**Calculated transverse speed of sound and shear modulus for crystals of space group P4/nmm that contain copper**

Values of transverse speed of sound and shear modulus for 6 crystals of space group P4/nmm that contain copper are given below. They were computed with LAMMPS using EAM.

| crystal | transverse speed of sound (km/s) | shear modulus (GPa) |
|---|---|---|
| TiCuW | 2.60 | 72.05 |
| CoCu | 2.54 | 57.06 |
| Ti2NiCu | 2.43 | 36.70 |
| Ti2CoCu | 2.37 | 34.97 |
| TiTaCu | 2.00 | 39.94 |
| Cu2Ag3 | 1.73 | 29.35 |

A higher shear modulus mostly goes with a higher transverse speed of sound. TiTaCu and Ti2NiCu do not follow this tendency. The shear modulus of TiTaCu is higher (39.94 GPa vs. 36.70 GPa), yet its transverse speed of sound is lower than that of Ti2NiCu (2.00 km/s vs. 2.43 km/s). Of all entries, TiCuW has the highest transverse speed of sound, at 2.60 km/s, and Cu2Ag3 the lowest, at 1.73 km/s.